# Calculated band gaps of crystals of four elements

We calculated the band gaps of 11 crystals of four elements with revPBE, using Quantum ESPRESSO, and list them in the following table. All calculations used structures relaxed beforehand with PBE. The mean atomic mass was obtained from the formula of each crystal, not calculated.

```json
[
  {"crystal": "Hf4W2BN", "structure": "P-3m1", "mean atomic mass (u)": 138.31, "band gap (eV)": 0.00},
  {"crystal": "LaAl2BiO6", "structure": "I-42m", "mean atomic mass (u)": 49.78, "band gap (eV)": 2.60},
  {"crystal": "Sc4AlIn2N7", "structure": "Imm2", "mean atomic mass (u)": 38.18, "band gap (eV)": 1.12},
  {"crystal": "La2SiGeO7", "structure": "Cm", "mean atomic mass (u)": 44.59, "band gap (eV)": 4.48},
  {"crystal": "Ti2NiCuO6", "structure": "R3", "mean atomic mass (u)": 31.40, "band gap (eV)": 0.00},
  {"crystal": "MgZnW2O8", "structure": "P2", "mean atomic mass (u)": 48.78, "band gap (eV)": 3.15},
  {"crystal": "Li2BiSbO6", "structure": "P4/m", "mean atomic mass (u)": 44.06, "band gap (eV)": 0.00},
  {"crystal": "Ni2PdPtSi4", "structure": "Pm", "mean atomic mass (u)": 66.40, "band gap (eV)": 0.00},
  {"crystal": "La2LuAlO6", "structure": "Pm", "mean atomic mass (u)": 57.58, "band gap (eV)": 3.60},
  {"crystal": "Pt2Ru2Si3Ge", "structure": "Pm", "mean atomic mass (u)": 93.65, "band gap (eV)": 0.00},
  {"crystal": "LuY2Ni3Sb3", "structure": "P3m1", "mean atomic mass (u)": 99.35, "band gap (eV)": 0.27}
]
```

The 3 crystals that contain lanthanum have a mean band gap of 3.56 eV, the others one of 0.57 eV. Compared across the table, band gap and mean atomic mass follow no evident pattern.